The table below lists the volume per atom, band gap and effective hole mass of 12 crystals that contain aluminium, which we calculate with PBE+D3 in CP2K. The column for mean atomic mass comes from the formula alone and not from the calculations.

```
crystal,structure,volume per atom (Å³),mean atomic mass (u),band gap (eV),hole mass (mₑ)
Al3In2Sb4As,Imm2,30.67,87,0.42,0.089
Al2In3As4P,R3m,26.03,73,0.31,0.089
Al3GaSb2As2,Pm,26.41,68,0.38,0.140
Al4Sb3P,Pmm2,27.16,63,0.62,0.333
Al3SbAs2,I-4m2,25.26,59,1.14,0.204
Al4GaAs5,Imm2,23.31,55,1.50,0.201
Lu2AlGaO6,C2/m,11.17,54,3.33,2.444
Al2SbP,P-4m2,24.80,52,0.62,0.236
AlGa2InP4,P-4m2,21.87,51,1.35,0.224
Al2GaInP4,Pm,21.88,45,1.35,0.340
MgAl2N2,R-3m,11.27,21,0.64,0.676
AlGaH6,Imma,11.95,13,1.15,0.539
```

The table shows a general tendency for the mean atomic mass to decrease as the effective hole mass increases, although not in every case. The tendency does not hold for Lu2AlGaO6 and Al2GaInP4. With 2.444 mₑ against 0.340 mₑ, Lu2AlGaO6 has the larger effective hole mass, yet its mean atomic mass is higher: 54 u against 45 u.